The table holds distance to the site's neighbours and substitution energy for 15 point defects in crystals that contain silicon. The values come from PBE calculations run in GPAW.

```
crystal    crystal structure                      defect  mean distance to neighbours (Å)  substitution energy (eV)
BaNa2Si4                Ima2  Ca-doped, cell of 28 atoms                             3.56                      -0.1
TaSiGe                P3_212  Sn-doped, cell of 27 atoms                             2.90                       4.3
WMoSi2Ge2               P4mm  Nb-doped, cell of 24 atoms                             2.70                      -0.8
Co4Si3Ge                  R3  Zn-doped, cell of 32 atoms                             2.63                       2.2
Si4Ge                     Cm  In-doped, cell of 30 atoms                             2.56                       1.2
Si2Ge                  P-3m1  As-doped, cell of 24 atoms                             2.48                       0.5
CoNiSi4               P4/mmm  Pt-doped, cell of 24 atoms                             2.47                       0.2
SiGe                      Pm  Ga-doped, cell of 32 atoms                             2.46                       0.2
Si2GeC                  P3m1   P-doped, cell of 36 atoms                             2.41                      -1.2
CoSi2               fluorite  Ni-doped, cell of 24 atoms                             2.35                       0.0
SiGe2Sn                 P3m1   B-doped, cell of 36 atoms                             2.22                       1.2
TaSiC2                  P3m1  Ga-doped, cell of 36 atoms                             2.10                       0.9
Si3SnC4                 P3m1   B-doped, cell of 32 atoms                             2.07                       0.9
Ni2SiO4               spinel  Al-doped, cell of 28 atoms                             1.96                      -4.1
Si5GeSnC5                 R3   B-doped, cell of 24 atoms                             1.70                       1.3
```

Substitution energy ranges from -4.1 eV for Al-doped Ni2SiO4 to 4.3 eV for Sn-doped TaSiGe. Knowing the substitution energy of a crystal in this table says little about its distance to the site's neighbours.

Defect energies: neutral defects, with atoms exchanged with the pure elements.